# Table of volume per atom and net spin moment per atom for crystals of space group Fm-3m

Unnamed-code calculations at the r2SCAN level gave the volume per atom and net spin moment per atom of the 12 crystals of space group Fm-3m listed here. Mean atomic mass comes from the formula, not from the calculations.

| crystal | mean atomic mass (u) | volume per atom (Å³) | net moment per atom (μB) |
|---|---|---|---|
| Ti3Ta | 81 | 17.4 | 0.352 |
| Na2OsBr6 | 80 | 29.4 | 0.222 |
| Ni3Pd | 71 | 11.8 | 0.601 |
| Cs3CeF6 | 65 | 26.3 | 0.100 |
| Ni7Pd | 65 | 11.2 | 0.702 |
| In2Co6CN | 61 | 11.3 | 0.698 |
| Ba2ZrRuO6 | 56 | 13.8 | 0.200 |
| Fe7Ni | 56 | 11.9 | 2.546 |
| Ba2NbFeO6 | 52 | 13.4 | 0.500 |
| La2AlFeO6 | 46 | 11.4 | 0.500 |
| KCa2OsO6 | 41 | 14.8 | 0.100 |
| ZrCuF6 | 34 | 16.1 | 0.125 |

The volume per atom tends to be smaller where the net spin moment per atom is larger. Compare Na2OsBr6 and KCa2OsO6: the net spin moment per atom is 0.222 μB against 0.100 μB, the volume per atom 29.4 Å³ against 14.8 Å³, so Na2OsBr6 combines a larger net spin moment per atom with a volume per atom that is larger. Likewise, Ti3Ta has a larger net spin moment per atom than Ba2ZrRuO6 (0.352 μB against 0.200 μB), while its volume per atom is larger: 17.4 Å³ against 13.8 Å³.

The calculations say nothing about whether all of these crystals can be made. Some have been described only on paper.